For 9 crystals of two elements, the minimum direct gaps given here were obtained from calculations with revPBE+D3(BJ), performed in CP2K. Structural relaxation preceded these calculations and was performed with PBE. Unlike the other quantities, the mean atomic mass is determined by the formula alone and was not calculated.

| crystal | structure | minimum direct gap (eV) | mean atomic mass (u) |
|---|---|---|---|
| Si3N4 | P6_3/m | 4.5 | 20.04 |
| CdTe | wurtzite | 0.7 | 120.00 |
| Si3N4 | P31c | 4.8 | 20.04 |
| Na2Te | antifluorite | 2.2 | 57.86 |
| SiO2 | C2 | 6.9 | 20.03 |
| AlH3 | R-3c | 2.3 | 7.50 |
| Si3P4 | P6_3 | 0.7 | 29.74 |
| GeC | wurtzite | 3.1 | 42.32 |
| Al4C3 | R-3m | 2.2 | 20.57 |

A comparison of averages gives a mean minimum direct gap of 4.2 eV for the 4 crystals that contain silicon, against 2.1 eV for all other entries. The minimum direct gap and the mean atomic mass vary largely in opposite directions: a larger minimum direct gap usually coincides with a lower mean atomic mass. A counterexample is provided by Si3N4 (P31c) and AlH3. With a minimum direct gap of 4.8 eV, Si3N4 (P31c) exceeds the 2.3 eV of AlH3 in this respect, yet its mean atomic mass is higher: 20.04 u, as opposed to 7.50 u for AlH3. Another exception concerns Na2Te, whose minimum direct gap of 2.2 eV is larger than the 0.7 eV of Si3P4, while its mean atomic mass of 57.86 u is nonetheless higher than the 29.74 u of Si3P4.